Using VASP 6.6.1 with PBE, we obtained the density and volume per atom of 9 crystals that contain phosphorus, listed below. Unlike the other columns, the mean atomic mass follows from the composition.

```
crystal	structure	density (g/cm³)	mean atomic mass (u)	volume per atom (Å³)
Li2P	P-6m2	1.4	15.0	18.1
PN2	Ibam	2.5	19.7	13.1
B3P2	Fmmm	3.2	18.9	9.9
BP	NiAs type	3.4	20.9	10.3
Ge3P4	I-43d	3.9	48.8	20.8
ReP2	P-4m2	8.0	82.7	17.2
Ni2HgP2	I4/mmm	8.6	76.0	14.7
Ta3P2	Fmmm	12.6	121.0	15.9
IrP	CsCl type	13.4	111.6	13.8
```

Across these crystals, the volume per atom gives little guide to the mean atomic mass. At the two ends of the volume per atom range sit Ge3P4, with 20.8 Å³, and B3P2, with 9.9 Å³.